# Calculated surface energy and work function for films that contain arsenic

For 9 films that contain arsenic, surface energy and work function were calculated with PBE, using VASP. The table gives the results.

| crystal | crystal structure | film | surface energy (J/m²) | work function (eV) |
|---|---|---|---|---|
| Ba2AlAs(010) | Amm2 | 10.2 Å | 0.60 | 2.745 |
| K2PdAs2(100) | Cmcm | 9.9 Å | 0.34 | 2.891 |
| SrPd2As2(100) | P4/nmm | 4.5 Å | 0.67 | 3.920 |
| La2Au2SnAs(11-20) | P-6m2 | 4.7 Å | 0.77 | 3.940 |
| CuAs2(100) | Pnnm | 7.1 Å | 0.53 | 4.209 |
| AlGeAsSe(110) | P4/mmm | 10.9 Å | 0.20 | 4.256 |
| NbAs2(010) | C2/m | 6.8 Å | 1.50 | 4.475 |
| GaAlAs2(110) | P4/mmm | 8.0 Å | 0.44 | 4.866 |
| BeGeAs2(11-20) | R3m | 5.8 Å | 0.72 | 5.278 |

Of all entries, BeGeAs2(11-20) shows the largest work function (5.278 eV) and Ba2AlAs(010) the smallest (2.745 eV). Here the surface energy varies without a clear connection to the work function.